## Table of distance to the site's neighbours and substitution energy: point defects in crystals that contain titanium

Logged here are 8 point defects in crystals that contain titanium with their distance to the site's neighbours and substitution energy, computed at the MACE-MPA-0 level using MACE.

| crystal | crystal structure | defect | mean distance to neighbours (Å) | substitution energy (eV) |
|---|---|---|---|---|
| TiZn2O4 | P4_322 | Sb-doped, cell of 28 atoms | 2.04 | 5.14 |
| Ti2C | I4_1/amd | N-doped, cell of 24 atoms | 2.09 | −1.84 |
| Ti2NbAlC2 | P3m1 | Mo-doped, cell of 48 atoms | 2.23 | 0.96 |
| HfTiC2 | R-3m | O-doped, cell of 28 atoms | 2.32 | −4.09 |
| TiSnSe3S | – | Cl-doped, sheet, cell of 36 atoms | 2.55 | −1.52 |
| TiSi | Pnma | Bi-doped, cell of 32 atoms | 2.74 | 2.89 |
| TiTaSi2 | Immm | Nb-doped, cell of 32 atoms | 2.84 | 0.44 |
| TiAl3 | Cu3Au type | Hf-doped, cell of 32 atoms | 2.85 | 0.13 |

The substitution energy is highest for Sb-doped TiZn2O4 (5.14 eV) and lowest for O-doped HfTiC2 (−4.09 eV). As far as this table goes, knowing the substitution energy of a crystal tells one little about its distance to the site's neighbours.